## Computed maximum zone-centre phonon frequency without LO shift and volume per atom across crystals of three elements

The table below lists the calculated maximum zone-centre phonon frequency without LO shift and volume per atom of 14 crystals of three elements. All values were obtained with PET-MAD-S 1.6 in UPET 0.3.1.

```
crystal    structure  max. phonon at Γ, no LO shift (cm⁻¹)  volume per atom (Å³)
WMoO6         P2_1/m                               1008.93                  14.1
TaSiC2        P6_3mc                                779.91                  12.3
YGaN2             Cm                                697.39                  14.0
Ga6SbN5           Cm                                684.46                  13.6
Sb2CS            R3m                                542.72                  20.5
Li2AlAg        F-43m                                401.63                  15.5
BaSrF4        Pmn2_1                                358.68                  16.4
Ti3Ru2W       P4/mmm                                345.20                  15.0
TiTaGe2         P4mm                                323.66                  16.6
TaVSe5          I4mm                                284.28                  37.0
Ca6As3P         R-3m                                269.10                  31.8
Ga4In3As7        R3m                                266.89                  25.2
Pb3TeS2        P-3m1                                210.98                  29.4
CaInAs      P6_3/mmc                                201.33                  25.5
```

The maximum zone-centre phonon frequency without LO shift and the volume per atom tend to move in opposite directions: a higher maximum zone-centre phonon frequency without LO shift usually comes with a smaller volume per atom. Not every pair follows the rule. For Sb2CS the maximum zone-centre phonon frequency without LO shift is 542.72 cm⁻¹ and for Ti3Ru2W it is 345.20 cm⁻¹, yet the volume per atom of Sb2CS (20.5 Å³) is larger than that of Ti3Ru2W (15.0 Å³). The comparison of TaVSe5 with CaInAs also runs against the tendency. Although the maximum zone-centre phonon frequency without LO shift of TaVSe5 is higher (284.28 cm⁻¹ against 201.33 cm⁻¹), its volume per atom of 37.0 Å³ is larger than the 25.5 Å³ found for CaInAs. Among the entries, 3 contain arsenic. Their mean volume per atom is 27.5 Å³, compared with 18.6 Å³ for the rest.